We calculate the volume per atom, density and formation energy of 19 crystals of space group P4mm. We use MACE-MPA-0 and run the calculations in MACE. The table below shows the results.

```
crystal       volume per atom (Å³)  density (g/cm³)  formation energy (eV/atom)
Fe2Co2NiPt                   12.24             10.9                       -0.03
FeNi2Pt                      12.61             12.1                       -0.08
Mn2Pt3Ir3B2                  14.02             15.3                       -0.10
Fe2NiPt                      12.91             11.8                       -0.12
Ga2Fe3Co3Ni2                 11.94              8.4                       -0.16
ScVMnCo                      13.56              6.4                       -0.17
TiTaCo9W                     11.89             11.0                       -0.19
YB5C                          9.63              3.8                       -0.34
Nb4PBr                       19.51              6.8                       -0.36
PdPtGe2                      16.05             11.6                       -0.38
Ti3Ta2CuRu4                  15.05             10.7                       -0.47
Sr2SnBiP2                    30.23              5.2                       -0.71
InCuO2                       13.44              6.5                       -0.88
Zr2Ge2SO                     16.18              6.4                       -1.25
KNbSO2                       19.54              3.3                       -2.04
ZrSnPb2O6                    14.75              8.1                       -2.06
CaTi2PbO6                    13.70              5.3                       -2.86
Ca2HfSnO6                    13.92              5.6                       -2.86
Sr2ZrHfO6                    14.57              6.2                       -3.44
```

Crystals with a higher density mostly have a higher formation energy as well. YB5C has a density of 3.8 g/cm³ and a formation energy of -0.34 eV/atom. ZrSnPb2O6 has a higher density, 8.1 g/cm³. Its formation energy, -2.06 eV/atom, is nonetheless lower. This pair goes against the trend. We see the same break with Ti3Ta2CuRu4 and ScVMnCo. For Ti3Ta2CuRu4, the density is 10.7 g/cm³ and the formation energy is -0.47 eV/atom. For ScVMnCo, the density is 6.4 g/cm³ and the formation energy is -0.17 eV/atom. So Ti3Ta2CuRu4 has the higher density, yet its formation energy is lower.

Calculations like these leave open whether each crystal can actually be made. A few may exist only on paper.